For 13 crystals that contain lead, the densities of states near the Fermi level were calculated with revTPSS in VASP 6.6.1. The results follow. All structures had been relaxed with PBEsol before these calculations. Unlike the other columns, the mean atomic mass requires no calculation, only the formula.

| crystal | structure | mean atomic mass (u) | DOS within 0.2 eV of the Fermi level (states/eV per atom) |
|---|---|---|---|
| Mn4HgPb | P-6m2 | 104.59 | 0.81 |
| ScNbPb4 | I422 | 161.11 | 0.68 |
| Ga3Pb5 | Pmmm | 155.65 | 0.47 |
| SiPbAs2 | R3m | 96.28 | 0.45 |
| ZnCoPb2O4 | P4/mmm | 75.34 | 0.42 |
| ZnCoPb2Se4 | P4/mmm | 106.82 | 0.36 |
| ZrPb | Pnma | 149.21 | 0.32 |
| GePb3C2 | I-4m2 | 119.71 | 0.25 |
| TiNbPb2O6 | P4/mmm | 65.12 | 0.24 |
| GePb5C4 | R3m | 115.67 | 0.19 |
| MgPbAsP | R3m | 84.35 | 0.17 |
| SiSnPb | Cm | 118.00 | 0.12 |
| Ge2Sn3Pb | Imm2 | 118.10 | 0.11 |

Within this set, the mean atomic mass does not follow the density of states near the Fermi level in any recognizable way.